**Results table: ionisation energy and electron affinity of sheets that contain tin**

For 14 sheets that contain tin, the ionisation energy and electron affinity were calculated in VASP at the SCAN level and are listed below. Prior to the calculations, each structure was relaxed with PBEsol.

```json
[
  {"crystal": "HfSnS4", "ionisation energy (eV)": 6.86, "electron affinity (eV)": 6.240},
  {"crystal": "ZrPtSn2S8", "ionisation energy (eV)": 6.77, "electron affinity (eV)": 5.358},
  {"crystal": "Hf4PtSnS12", "ionisation energy (eV)": 6.63, "electron affinity (eV)": 4.974},
  {"crystal": "HfSnSeS3", "ionisation energy (eV)": 6.43, "electron affinity (eV)": 6.282},
  {"crystal": "PtSnS4", "ionisation energy (eV)": 6.37, "electron affinity (eV)": 4.794},
  {"crystal": "Hf2Sn2Se5S3", "ionisation energy (eV)": 6.34, "electron affinity (eV)": 6.213},
  {"crystal": "HfSnSe2S2", "ionisation energy (eV)": 6.32, "electron affinity (eV)": 6.232},
  {"crystal": "GeSnSe3S", "ionisation energy (eV)": 6.13, "electron affinity (eV)": 5.659},
  {"crystal": "GeSnSe4", "ionisation energy (eV)": 5.99, "electron affinity (eV)": 5.541},
  {"crystal": "SnC", "ionisation energy (eV)": 4.71, "electron affinity (eV)": 3.461},
  {"crystal": "SnS", "ionisation energy (eV)": 4.59, "electron affinity (eV)": 2.987},
  {"crystal": "Sn2SeS", "ionisation energy (eV)": 4.36, "electron affinity (eV)": 3.222},
  {"crystal": "SnSe", "ionisation energy (eV)": 4.23, "electron affinity (eV)": 3.326},
  {"crystal": "SnTe", "ionisation energy (eV)": 3.97, "electron affinity (eV)": 3.345}
]
```

By and large, ionisation energy increases along with electron affinity across these crystals. Against the tendency, HfSnSe2S2 shows a larger electron affinity than ZrPtSn2S8 (6.232 eV vs. 5.358 eV), while its ionisation energy is lower (6.32 eV vs. 6.77 eV). Averaged over the 5 crystals that contain hafnium, the electron affinity is 5.988 eV, against 4.188 eV for the rest.